**Computed maximum shift of a host atom and defect formation energy in point defects in crystals that contain zirconium**

This table gives calculated values of the maximum shift of a host atom and defect formation energy for 16 point defects in crystals that contain zirconium. The calculations used PET-OMAD-S as implemented in UPET.

```
crystal,crystal structure,defect,max. shift of a host atom (Å),defect formation energy (eV)
Zr4Al2CN,P-3m1,"Al interstitial, cell of 33 atoms",1.803,-0.26
ZrHf3N4,Pm-3m,"Zr-on-Hf antisite, cell of 32 atoms",0.037,-0.14
ZrTi2N3,P-3m1,"Zr-on-Ti antisite, cell of 24 atoms",0.063,0.25
ZrHfAl4C5,R3m,"C vacancy (site 4 of 5), cell of 32 atoms",0.413,0.29
ZrMo2,cubic Laves,"Mo-on-Zr antisite, cell of 24 atoms",0.029,1.16
ZrTi3Si8,Amm2,"Si vacancy (next to 2 Si, 4 Ti and 2 Zr), cell of 35 atoms",0.369,1.24
Zr3HfC4,P4/mmm,"C vacancy (next to 6 Zr), cell of 31 atoms",0.086,1.35
Zr3WMo2N6,R3,"Mo-on-Zr antisite (site 2 of 3), cell of 36 atoms",0.085,2.09
Zr2Ir,I4/mcm,"Ir interstitial, cell of 25 atoms",0.443,2.29
ZrHfWMo3,R3m,"Mo vacancy, cell of 23 atoms",0.096,3.05
Zr2HfTiSi4,Pm,"Hf vacancy, cell of 31 atoms",0.132,3.50
Zr2Rh,I4/mcm,"Zr-on-Rh antisite, cell of 24 atoms",0.094,3.58
ZrHfTi4N6,C2/m,"Ti vacancy (site 1 of 2), cell of 23 atoms",0.089,3.71
BaSrZrNbO6,F-43m,"Zr-on-Sr antisite, cell of 40 atoms",0.047,5.74
Zr2HfCN2,P3m1,"Hf vacancy, cell of 23 atoms",0.121,5.74
ZrHf3C4,Pmmm,"Hf vacancy (site 1 of 2), cell of 31 atoms",0.110,9.26
```

The defect formation energy does not follow the maximum shift of a host atom in any clear way for these crystals. Of the crystals in the table, the Al interstitial in Zr4Al2CN has the largest maximum shift of a host atom at 1.803 Å, and the Mo-on-Zr antisite in ZrMo2 has the smallest, at 0.029 Å.